## Computed maximum atomic spin moment and gap between filled and empty levels for point defects in crystals that contain magnesium

The table reports maximum atomic spin moment and gap between filled and empty levels for 9 point defects in crystals that contain magnesium. These values were not measured but calculated, with HSEsol in VASP. The geometries used here had been obtained beforehand by relaxation with r2SCAN.

```
crystal   crystal structure                               defect  max. spin moment of an atom (μB)  gap between filled and empty levels (eV)
MgScSe2I              I-4m2           Ti-doped, cell of 25 atoms                             0.900                                     2.037
RbMgBO3            P6_3/mmc         Rb vacancy, cell of 35 atoms                             0.099                                     0.031
MgSnN2                  R3m  Mg-on-Sn antisite, cell of 28 atoms                             0.883                                     0.569
Mg4CdO5               I-4m2                                10% N                             0.547                                     1.755
Mg3ZnO4                P3m1           Au-doped, cell of 32 atoms                             0.339                                     0.000
Mg2ZnO3               P-3m1                              16.7% N                             0.560                                     0.000
MgRhF6                  R-3           Sb-doped, cell of 32 atoms                             0.504                                     0.052
MgZn2O3                  R3           Cu-doped, cell of 24 atoms                             0.776                                     2.787
Mg2SeS                 P3m1           Bi-doped, cell of 32 atoms                             0.380                                     0.000
```

In most cases, the gap between filled and empty levels is larger where the maximum atomic spin moment is larger. Counter to the trend, Mg2ZnO3 with 16.7% N shows a gap between filled and empty levels of 0.000 eV, which is smaller than the 0.031 eV found for the Rb vacancy in RbMgBO3, even though Mg2ZnO3 with 16.7% N has the larger maximum atomic spin moment (0.560 μB against 0.099 μB).